The table lists minimum optical phonon frequency, mean nearest-neighbour distance and elastic constant C13 for 11 crystals of space group P-3m1. All values were calculated at the MACE-MPA-0 level with MACE.

| crystal | min. optical phonon at Γ (cm⁻¹) | mean nearest-neighbour distance (Å) | C13 (GPa) |
|---|---|---|---|
| CoNiTe4 | 22.9 | 2.5783 | 28.0 |
| GaIn2Sb3 | 47.7 | 2.9661 | 40.9 |
| Lu2GaInO6 | -142.7 | 2.1513 | 72.3 |
| Y2InN3 | 76.7 | 2.4149 | 81.6 |
| CoCuPd | 52.5 | 2.5990 | 95.0 |
| YScFe2O6 | 94.6 | 2.0394 | 115.2 |
| Ba2SrNb3O9 | 45.7 | 2.2300 | 122.4 |
| Zr3HfW2N6 | 47.8 | 2.2439 | 207.2 |
| ZrMoN2 | 106.3 | 2.2443 | 224.7 |
| NbV2C3 | 153.6 | 2.1153 | 233.8 |
| TaMo3N4 | 91.3 | 2.1719 | 269.1 |

Of all entries, NbV2C3 has the highest minimum optical phonon frequency, 153.6 cm⁻¹. Lu2GaInO6 has the lowest one, -142.7 cm⁻¹. On the whole, the minimum optical phonon frequency is higher in crystals whose elastic constant C13 is higher.

An example against the trend: Ba2SrNb3O9 has an elastic constant C13 of 122.4 GPa, Y2InN3 one of 81.6 GPa. The minimum optical phonon frequency of Ba2SrNb3O9 is 45.7 cm⁻¹, which is lower than 76.7 cm⁻¹ for Y2InN3. 3 crystals in the table contain indium. Their mean minimum optical phonon frequency is -6.1 cm⁻¹, compared with 76.8 cm⁻¹ for the remaining ones. Negative values in the phonon table stand for imaginary frequencies. An imaginary frequency means the structure is not stable in this form.